Results for films with (110) faces that contain selenium: electron affinity, ionisation energy and minimum direct gap

The table below lists the electron affinity, ionisation energy and minimum direct gap of 8 films with (110) faces that contain selenium, calculated with r2SCAN in GPAW 26.7.0. The geometries used here were obtained from an earlier relaxation with PBEsol.

| crystal | crystal structure | film | electron affinity (eV) | ionisation energy (eV) | minimum direct gap (eV) |
|---|---|---|---|---|---|
| GeSe2(110) | I-42d | 14.3 Å | 4.718 | 6.4 | 1.664 |
| Ti3Sn3Se2S10(110) | – | 8 Å, Se at the surface | 5.494 | 6.3 | 0.794 |
| TiSnSe4(110) | Imma | 10.4 Å | 5.270 | 6.0 | 0.707 |
| Cd2TeSe(110) | – | 9 Å, Se at the surface | 4.130 | 5.7 | 1.595 |
| GaCuSe2(110) | I-42d | 5.9 Å | 4.713 | 5.5 | 1.085 |
| Zn2TeSe(110) | – | 8 Å, Te at the surface | 3.070 | 5.3 | 2.183 |
| InCuSe2(110) | I-42d | 8.2 Å | 4.259 | 5.2 | 0.908 |
| TlCuSe2(110) | I-42d | 6.2 Å | 4.721 | 5.1 | 0.359 |

Ti3Sn3Se2S10(110) tops the table for electron affinity with 5.494 eV, while Zn2TeSe(110) comes last with 3.070 eV. As a rule, though not in every case, the minimum direct gap is smaller where the electron affinity is larger. For GeSe2(110) and InCuSe2(110) the pattern is reversed: GeSe2(110) has the larger electron affinity (4.718 eV vs 4.259 eV) but the larger minimum direct gap (1.664 eV vs 0.908 eV). A second departure from the trend is found for Ti3Sn3Se2S10(110) and TlCuSe2(110). Although the electron affinity of Ti3Sn3Se2S10(110) is larger (5.494 eV compared with 4.721 eV), its minimum direct gap is larger, at 0.794 eV against 0.359 eV for TlCuSe2(110).